For 7 crystals with the zinc-blende structure, lattice parameters a were calculated with PBE, using VASP 6.6.1. The table gives the results. Mean atomic mass is a property of the formula, not a result of these runs.

| crystal | mean atomic mass (u) | a (Å) |
|---|---|---|
| SiC | 20.05 | 4.380 |
| CoAu | 127.95 | 5.634 |
| ZnSe | 72.18 | 5.739 |
| AlHg | 113.79 | 6.132 |
| NaZr | 57.11 | 6.562 |
| PbS | 119.63 | 6.646 |
| KI | 83.00 | 7.997 |

Here the lattice parameter a varies without a clear connection to the mean atomic mass. Of all entries, KI shows the largest lattice parameter a (7.997 Å) and SiC the smallest (4.380 Å).